Each row of the table is one of 13 films that contain tellurium, and the columns give the ionisation energy and band gap. These values were obtained by calculation with PBE in GPAW 26.7.0. The structures used here were relaxed beforehand with PBEsol, another method.

| crystal | crystal structure | film | ionisation energy (eV) | band gap (eV) |
|---|---|---|---|---|
| SnPb3Te2Se2(100) | C2/m | 21.6 Å | 3.86 | 0.2 |
| InAuTe2(11-20) | R3m | 6.8 Å | 4.53 | 0.3 |
| Bi3SbTe4Se2(010) | Cm | 8.6 Å | 4.42 | 0.4 |
| Ge2TeS(11-20) | R3m | 10.0 Å | 4.66 | 0.6 |
| Hg2TeSe(11-20) | P3m1 | 11.2 Å | 5.11 | 0.6 |
| GeTe(11-20) | R3m | 8.3 Å | 4.49 | 0.7 |
| Sc2Ge2Te3Se2(010) | Cm | 8.5 Å | 4.67 | 0.9 |
| Pb3TeSe2(110) | I4/mmm | 6.2 Å | 4.26 | 1.0 |
| BeTe(110) | zinc blende | 5.9 Å | 5.40 | 1.1 |
| Mg2HgTe2Se(100) | Imm2 | 9.0 Å | 5.46 | 1.6 |
| CdTe(110) | zinc blende | 6.9 Å | 5.20 | 1.6 |
| ZnCdTe2(110) | I-42d | 8.9 Å | 5.23 | 1.7 |
| AlCuTe2(110) | I-42d | 4.2 Å | 5.25 | 1.8 |

A crystal with a higher ionisation energy will, more often than not, also have a larger band gap. Not every pair follows this rule. Ge2TeS(11-20) has a higher ionisation energy than Pb3TeSe2(110) (4.66 eV against 4.26 eV), yet its band gap is smaller: 0.6 eV against 1.0 eV. The same kind of deviation appears for BeTe(110) and ZnCdTe2(110). Although BeTe(110) has the higher ionisation energy of the two (5.40 eV versus 5.23 eV), its band gap is smaller: 1.1 eV for BeTe(110) and 1.7 eV for ZnCdTe2(110). For band gap, the table runs from 0.2 eV for SnPb3Te2Se2(100) up to 1.8 eV for AlCuTe2(110).